**Results for crystals that contain arsenic: elastic constant C12, longitudinal speed of sound and transverse speed of sound**

We calculated the elastic constant C12, longitudinal speed of sound and transverse speed of sound of 7 crystals that contain arsenic with MACE-MPA-0+D3(BJ), using MACE, and collected the results in this table.

```
crystal,C12 (GPa),longitudinal speed of sound (km/s),transverse speed of sound (km/s)
Ba2Ca2BiAsS (I4mm),14.98,3.539,1.933
AlGa4As5 (I-4m2),34.88,5.032,2.713
In3AsP2 (I-4m2),36.59,4.544,2.280
In5AsP4 (I-4m2),37.16,4.656,2.344
InAs (wurtzite),50.25,3.985,2.005
CuSiAsS (R3m),68.11,5.375,2.679
Al4AsP3 (P-43m),83.74,7.531,3.912
```

The highest elastic constant C12 in the table belongs to Al4AsP3, at 83.74 GPa, and the lowest elastic constant C12 belongs to Ba2Ca2BiAsS, at 14.98 GPa. There is a general tendency here: the elastic constant C12 is mostly higher where the longitudinal speed of sound is higher. AlGa4As5 and InAs go against the trend. With 5.032 km/s against 3.985 km/s, AlGa4As5 has the higher longitudinal speed of sound, yet its elastic constant C12 of 34.88 GPa is lower than the 50.25 GPa of InAs.